# Calculated distance to the site's neighbours and density of states near the Fermi level of point defects in crystals that contain chlorine

For each of 6 point defects in crystals that contain chlorine, the table shows the distance to the site's neighbours and density of states near the Fermi level. These are calculated values (r2SCAN, VASP).

```
crystal      crystal structure                      defect  mean distance to neighbours (Å)  DOS within 0.4 eV of the Fermi level (states/eV per atom)
Y2PCl3                  P4/mmm   S-doped, cell of 24 atoms                            2.815                                                       0.10
YZrHCl                     R3m  Sc-doped, cell of 28 atoms                            2.728                                                       0.82
YCl                          –              12.5% S, sheet                            2.614                                                       0.93
Cs2TiPCl                 P-6m2  As-doped, cell of 35 atoms                            2.583                                                       0.47
Ca3Cu2Cl2O4             I4/mmm                       25% P                            2.224                                                       0.32
Sr2FeClO3               P4/nmm                     8.33% N                            1.760                                                       0.14
```

The largest distance to the site's neighbours belongs to S-doped Y2PCl3 (2.815 Å), the smallest distance to the site's neighbours to Sr2FeClO3 with 8.33% N (1.760 Å). Sorting by density of states near the Fermi level leaves the distance to the site's neighbours scattered without a visible pattern.